### Crystals of four elements: volume per atom and effective electron mass

Using PBE in GPAW, the volume per atom and effective electron mass were calculated for 10 crystals of four elements, and the results are tabulated below. As a rule, PBE overestimates volumes slightly, so the densities come out slightly too low.

\begin{tabular}{lrrr}
\hline
crystal & structure & volume per atom (Å³) & electron mass (mₑ) \\
\hline
GaCuSeS & Cc & 21.1 & 0.07 \\
GaAgSeS & C2 & 24.0 & 0.08 \\
Cs3KAg2Sb2 & Pm & 41.7 & 0.29 \\
Si2Ge3SnN8 & R-3m & 10.2 & 0.33 \\
MgZnAl4O8 & F-43m & 9.8 & 0.35 \\
BaTaSbO6 & F-43m & 14.3 & 0.36 \\
LuYAl2O6 & R3 & 10.5 & 0.44 \\
NaLi5CdCl8 & Immm & 19.9 & 0.50 \\
Cs2SnPbI6 & Pmn2\_1 & 47.9 & 0.58 \\
CsNaGeF6 & F-43m & 17.9 & 0.67 \\
\hline
\end{tabular}

Cs2SnPbI6 has the largest volume per atom (47.9 Å³), while MgZnAl4O8 has the smallest volume per atom (9.8 Å³). The data show no evident relation between the volume per atom and the effective electron mass. Averaged over the 3 crystals that contain caesium, the volume per atom is 35.8 Å³. The remaining crystals average 15.7 Å³.